## Calculated maximum gap near the Fermi level and change in volume per atom across point defects in crystals that contain aluminium

Using PBEsol in VASP, we calculated the maximum gap near the Fermi level and change in volume per atom of 12 point defects in crystals that contain aluminium, and the results are listed below.

| crystal | crystal structure | defect | max. gap near the Fermi level (eV) | change in volume (%) |
|---|---|---|---|---|
| AlBN2 | C222 | C-doped, +3% biaxial strain in the (110) plane, cell of 32 atoms | 1.719 | 0.6 |
| Al2GaSb3 | P3m1 | Zn-doped, cell of 36 atoms | 0.374 | -0.3 |
| AlN | wurtzite | C-doped, cell of 36 atoms | 3.334 | 1.0 |
| GaAl3N4 | Pm | Si-doped, cell of 32 atoms | 3.368 | 0.5 |
| KAlSiO4 | P31c | 16.7% Ba | 4.366 | 0.4 |
| Al2SbAs | R3m | Cd-doped, cell of 28 atoms | 0.210 | 0.6 |
| Al2CS | R3m | Cl-doped, cell of 28 atoms | 0.700 | 0.3 |
| InAlN2 | R-3m | 14.3% Sn | 1.559 | 1.3 |
| Sc2AlGaN4 | I-4 | 10% Pb | 1.717 | 1.5 |
| LaAl2BiO6 | R32 | Mg-doped, cell of 40 atoms | 3.098 | -1.1 |
| AlIn2P3 | I-4m2 | Zn-doped, cell of 30 atoms | 1.335 | -1.8 |
| Al4GaSb5 | Imm2 | 20% Te | 0.613 | 1.2 |

No clear pattern connects maximum gap near the Fermi level with change in volume per atom across the table. Of all entries, Sc2AlGaN4 with 10% Pb has the largest change in volume per atom at 1.5 %, and Zn-doped AlIn2P3 has the smallest change in volume per atom at -1.8 %.